Calculated formation energy and mean nearest-neighbour distance for crystals that contain silicon

This table holds calculated values of the formation energy and mean nearest-neighbour distance for 13 crystals that contain silicon. The calculations were done in VASP 6.6.1 at the r2SCAN level. Unlike the other columns, the mean atomic mass needs no calculation of the crystal. The formula fixes it.

```
crystal        structure  formation energy (eV/atom)  mean atomic mass (u)  mean nearest-neighbour distance (Å)
SnSiO4                P2                       -2.24                    35                               1.7125
BaLaAuSi3           Amm2                       -0.68                    93                               2.7033
Zr2Pd12Si3Ge         P-6                       -0.63                    90                               2.5941
CoNiSi2           Pmn2_1                       -0.46                    43                               2.2582
Ta3Si5Ge              C2                       -0.39                    84                               2.5655
SrAg2Si2          I4/mmm                       -0.31                    72                               2.6469
Ir4SiGe             R-3m                       -0.29                   145                               2.4359
W2MoSi5Ge             Cm                       -0.28                    75                               2.5888
CoNi2PdSi2Ge2       Pmm2                       -0.24                    61                               2.3556
Ti3Si5C8             P-4                       -0.23                    24                               1.9192
CuRuSi2           P4/mmm                       -0.09                    55                               2.5288
Si5GeP8               Cc                       -0.01                    33                               2.2352
Si7Ge2SnC2            Cm                        0.29                    40                               2.1204
```

Crystals with a larger mean nearest-neighbour distance mostly have a higher mean atomic mass as well, although this is a tendency rather than a strict rule. Not every pair follows this. Although SrAg2Si2 has a larger mean nearest-neighbour distance than Ir4SiGe (2.6469 Å against 2.4359 Å), its mean atomic mass is lower (72 u against 145 u). Among these crystals, BaLaAuSi3 has the largest mean nearest-neighbour distance, at 2.7033 Å, and SnSiO4 the smallest mean nearest-neighbour distance, at 1.7125 Å.